# Results for crystals of space group P-1, maximum atomic spin moment, volume per atom and band gap

Here are maximum atomic spin moment, volume per atom and band gap for 12 crystals of space group P-1. Every value was calculated with PBE, using VASP.

```
crystal	max. spin moment of an atom (μB)	volume per atom (Å³)	band gap (eV)
Mn4Al11	0.8	14.0	0.000
CaV4CuO12	0.6	13.9	0.719
V2HgP4O14	1.4	12.9	0.000
V2PbP4O14	1.9	12.9	0.160
Hf2TiNbO8	0.5	12.1	0.000
HfTiTaNbO8	0.7	12.0	0.000
Ta2NbMoO8	1.6	11.9	0.000
TaNb2VO8	2.1	11.7	0.000
Na2NiH4Se2O10	1.6	11.2	1.463
TaNbMo2O8	2.2	10.9	0.000
Li2NiW2O8	1.6	10.6	1.061
LiMnO2	3.5	9.5	1.223
```

Mostly, the crystals with a larger maximum atomic spin moment show a smaller volume per atom. Not every crystal follows the trend. For Mn4Al11 the maximum atomic spin moment is 0.8 μB, larger than the 0.5 μB of Hf2TiNbO8, and still its volume per atom (14.0 Å³) is larger than that of Hf2TiNbO8 (12.1 Å³). LiMnO2 has the largest maximum atomic spin moment here (3.5 μB), and Hf2TiNbO8 the smallest (0.5 μB).

As with any calculation of this kind, it is not clear from these results whether all of these crystals can be made. Some have never been made.